Using rev-vdW-DF2 in VASP, we computed the Fermi velocity, density of states near the Fermi level, mean nearest-neighbour distance and density of 8 crystals that contain nitrogen. The table summarizes these results.

| crystal | structure | mean Fermi velocity (×10⁵ m/s) | DOS within 0.2 eV of the Fermi level (states/eV per atom) | mean nearest-neighbour distance (Å) | density (g/cm³) |
|---|---|---|---|---|---|
| HfN | rock salt | 10.728 | 0.308 | 2.2577 | 13.9 |
| Sr2N | R-3m | 4.500 | 0.337 | 2.5976 | 3.6 |
| TiNbN2 | P4/mmm | 7.911 | 0.460 | 2.1716 | 6.8 |
| VPbAsN | P3m1 | 5.417 | 0.536 | 2.2380 | 7.7 |
| PaN | wurtzite | 1.911 | 1.286 | 2.2063 | 11.2 |
| In2PN | P-3m1 | 6.668 | 0.402 | 2.5068 | 6.7 |
| ZrNbN2 | P4/mmm | 8.292 | 0.452 | 2.2530 | 7.7 |
| ZrN | rock salt | 10.046 | 0.339 | 2.2895 | 7.3 |

Sr2N has the largest mean nearest-neighbour distance in the table, at 2.5976 Å. TiNbN2 has the smallest, at 2.1716 Å. A larger mean nearest-neighbour distance usually goes with a lower density of states near the Fermi level in this set. Compare In2PN with HfN. The mean nearest-neighbour distance is larger for In2PN (2.5068 Å against 2.2577 Å). The density of states near the Fermi level is higher for In2PN (0.402 states/eV per atom against 0.308 states/eV per atom).